Work function, density of states near the Fermi level and surface energy across films that contain cobalt

For 8 films that contain cobalt, the work function, density of states near the Fermi level and surface energy given here were computed with PBEsol, using the unnamed code.

| crystal | crystal structure | film | work function (eV) | DOS within 0.2 eV of the Fermi level (states/eV per atom) | surface energy (J/m²) |
|---|---|---|---|---|---|
| CoMo(101) | P4/mmm | 12.8 Å | 5.111 | 1.0 | 2.918 |
| Fe5Co2Ni3(110) | P2/m | 6.4 Å | 4.571 | 1.0 | 2.857 |
| FeCo2Ni4(11-20) | R-3m | 3.7 Å | 4.542 | 1.4 | 2.737 |
| Al3CoRhRu(010) | Amm2 | 4.1 Å | 4.851 | 1.1 | 2.555 |
| ZrCo6Si6(10-11) | P6/mmm | 3.7 Å | 4.949 | 1.0 | 2.393 |
| CoCu3(11-20) | R-3m | 6.2 Å | 4.556 | 0.7 | 2.129 |
| CaCo2Si2(100) | I4/mmm | 5.8 Å | 4.160 | 0.8 | 2.015 |
| Al4CoIr2(0001) | R-3m | 13.3 Å | 4.473 | 0.5 | 1.634 |

As a rule, though with exceptions, a crystal whose work function is larger also has a higher surface energy. Compare ZrCo6Si6(10-11) with Fe5Co2Ni3(110). The former has the larger work function, 4.949 eV against 4.571 eV, but its surface energy is lower, 2.393 J/m² against 2.857 J/m². No crystal here exceeds CoMo(101) in work function, and none falls below CaCo2Si2(100), whose value of 4.160 eV compares with 5.111 eV for CoMo(101).